**Crystals of space group Pm that contain germanium: density, formation energy and mean nearest-neighbour distance**

This table lists the density, formation energy and mean nearest-neighbour distance of 11 crystals of space group Pm that contain germanium, which I calculated with PBEsol in the unnamed code. The mean atomic mass is not a result of the calculations. It follows directly from each formula.

| crystal | density (g/cm³) | formation energy (eV/atom) | mean atomic mass (u) | mean nearest-neighbour distance (Å) |
|---|---|---|---|---|
| Pd3Pt3SiGe2 | 13.5 | -0.5800 | 120 | 2.466 |
| Pd4Ir4Si5Ge3 | 10.9 | -0.6147 | 97 | 2.424 |
| Pd3PtGe2Sn2 | 10.7 | -0.5430 | 112 | 2.571 |
| Ni6Ir2Si3Ge | 10.6 | -0.5308 | 74 | 2.326 |
| Hf2TiCo3SiGe2 | 10.0 | -0.7428 | 84 | 2.454 |
| Ni3Ru5Si2Ge2 | 9.8 | -0.3198 | 74 | 2.400 |
| Ni4Ru4Si5Ge3 | 7.9 | -0.5141 | 62 | 2.355 |
| CoNi3SiGe3 | 7.9 | -0.4168 | 60 | 2.300 |
| Co3PdSi2Ge2 | 7.8 | -0.4645 | 61 | 2.304 |
| Si4Ge3Sn2Pb2C5 | 6.2 | 0.5852 | 65 | 2.073 |
| Si5GeP8 | 2.8 | 0.0241 | 33 | 2.237 |

I find the highest formation energy for Si4Ge3Sn2Pb2C5 (0.5852 eV/atom) and the lowest formation energy for Hf2TiCo3SiGe2 (-0.7428 eV/atom). I see a tendency for crystals with a higher formation energy to have a lower density, with some exceptions. Against this tendency, the density of Pd3Pt3SiGe2 (13.5 g/cm³) is higher than that of Hf2TiCo3SiGe2 (10.0 g/cm³), although Pd3Pt3SiGe2 has a higher formation energy (-0.5800 eV/atom against -0.7428 eV/atom). Ni3Ru5Si2Ge2 and Co3PdSi2Ge2 also go against the tendency. Ni3Ru5Si2Ge2 has the higher formation energy (-0.3198 eV/atom against -0.4645 eV/atom), yet its density of 9.8 g/cm³ is higher than that of Co3PdSi2Ge2, which is 7.8 g/cm³.